The following table brings together 8 crystals of space group P2_1/c, with band gap, density and volume per atom for each, as calculated with PBEsol in the program VASP.

```
crystal    band gap (eV)  density (g/cm³)  volume per atom (Å³)
Ca2TaBiO6           0.00             6.83                  13.8
Sn2SeS              0.55             5.84                  24.8
TaSeN               0.00            10.57                  14.3
CoAgTe4             0.00             8.10                  23.1
LiNbO3              3.38             4.11                  11.9
VRuO4               0.00             6.58                   9.1
HfMoO4              0.00             7.93                  11.8
PdPtTe4             0.00             9.45                  23.8
```

Of all the crystals listed, TaSeN has the highest density, namely 10.57 g/cm³, and LiNbO3 the lowest, namely 4.11 g/cm³. There is a general trend linking the two properties. Crystals whose density is higher mostly have a band gap that is smaller.